**Crystals that contain tin: calculated band gaps**

We calculated the band gaps of 9 crystals that contain tin at the SCAN level with VASP. The values are listed in the table below. The crystal structures had previously been relaxed with PBE. Unlike the other columns, the mean atomic mass is obtained from the formula alone and not from the calculations.

| crystal | structure | mean atomic mass (u) | band gap (eV) |
|---|---|---|---|
| Si12SnPbC2 | R3m | 42.9 | 0.0 |
| AuSn2 | Pbca | 144.8 | 0.0 |
| Ge3SnO8 | Pmmm | 38.7 | 1.2 |
| Cs2Sn2Br3Cl3 | Amm2 | 84.9 | 1.3 |
| GeSnO4 | P2/c | 42.6 | 1.7 |
| HfSnC2 | Cm | 80.3 | 2.1 |
| SnSiO4 | P-42_1m | 35.1 | 2.3 |
| SnSiO4 | I-4 | 35.1 | 3.7 |
| Si2SnO6 | C2 | 30.1 | 3.8 |

Si12SnPbC2 and GeSnO4 have almost the same mean atomic mass (42.9 u and 42.6 u) but clearly different values of band gap (0.0 eV and 1.7 eV). The mean atomic mass and the band gap are inversely correlated in this set: a higher mean atomic mass is mostly accompanied by a smaller band gap. The trend does not hold for HfSnC2 and Ge3SnO8. The mean atomic mass is higher for HfSnC2 (80.3 u) than for Ge3SnO8 (38.7 u), but the band gap of HfSnC2, 2.1 eV, is larger than the 1.2 eV of Ge3SnO8. Of the crystals listed, 5 contain oxygen. Their band gap averages 2.5 eV, whereas the remaining crystals average 0.9 eV.